A table of lattice parameter a and band gap for crystals of space group Imma that contain hydrogen

Below are 6 crystals of space group Imma that contain hydrogen with their lattice parameter a and band gap, each calculated with PBEsol using VASP.

<table>
<tr><th>crystal</th><th>a (Å)</th><th>band gap (eV)</th></tr>
<tr><td>NaAlH2CO5</td><td>5.5929</td><td>5.1</td></tr>
<tr><td>Mg2H3F</td><td>6.0602</td><td>4.1</td></tr>
<tr><td>Li2HSCl</td><td>6.2228</td><td>3.7</td></tr>
<tr><td>Rb4HCl3</td><td>6.4658</td><td>3.3</td></tr>
<tr><td>Li2HSeCl</td><td>6.3811</td><td>3.1</td></tr>
<tr><td>AlGaH6</td><td>6.4302</td><td>1.0</td></tr>
</table>

Crystals with a larger band gap mostly have a smaller lattice parameter a, though the trend is not strict. Compare Rb4HCl3 and Li2HSeCl. The band gap is larger for Rb4HCl3 (3.3 eV against 3.1 eV), but the lattice parameter a of Rb4HCl3 is larger (6.4658 Å against 6.3811 Å), contrary to the trend. Crystals that contain chlorine, 3 in this table, average 6.3566 Å in lattice parameter a, while the others average 6.0278 Å. The lattice parameter a spans from 5.5929 Å for NaAlH2CO5 to 6.4658 Å for Rb4HCl3.